### A survey of mean nearest-neighbour distance, elastic constant C13 and elastic constant C44 in crystals of space group I4/m

For 13 crystals of space group I4/m we collect here the mean nearest-neighbour distance, elastic constant C13 and elastic constant C44, obtained from calculations with PET-OMAD-S in UPET 0.3.1.

| crystal | mean nearest-neighbour distance (Å) | C13 (GPa) | C44 (GPa) |
|---|---|---|---|
| Ba2CaMoO6 | 2.1273 | 71.78 | 34 |
| Sc4AlN5 | 2.1553 | 106.56 | 167 |
| Nb4C5 | 2.1561 | 88.84 | 139 |
| HfNb4N5 | 2.1684 | 131.31 | 88 |
| Ta4WC5 | 2.1952 | 144.53 | 103 |
| ZrHf4N5 | 2.2325 | 105.70 | 114 |
| Y4HfN5 | 2.3216 | 98.88 | 133 |
| Ba2CaReS6 | 2.5388 | 51.88 | 0 |
| Sr2MgWSe6 | 2.6364 | 44.98 | 0 |
| In2Te5 | 2.8584 | 12.38 | 15 |
| ScAg4 | 2.8812 | 96.70 | 69 |
| Y5AuTe4 | 2.9345 | 17.34 | 14 |
| CdPb4Te5 | 3.0902 | 7.32 | 9 |

On the whole, the elastic constant C13 is higher in crystals whose elastic constant C44 is higher, although not in every case. Compare Nb4C5 with HfNb4N5. Although Nb4C5 has the higher elastic constant C44 (139 GPa versus 88 GPa), its elastic constant C13 of 88.84 GPa is lower than that of HfNb4N5, which is 131.31 GPa. For In2Te5 and Ba2CaReS6, the elastic constant C44 values are 15 GPa and 0 GPa, respectively, so In2Te5 has the higher elastic constant C44. Its elastic constant C13 of 12.38 GPa is nevertheless lower than the 51.88 GPa of Ba2CaReS6, which again goes against the tendency. A useful split is between the 3 crystals that contain tellurium and the others. The mean elastic constant C13 is 12.35 GPa for the former and 94.12 GPa for the latter.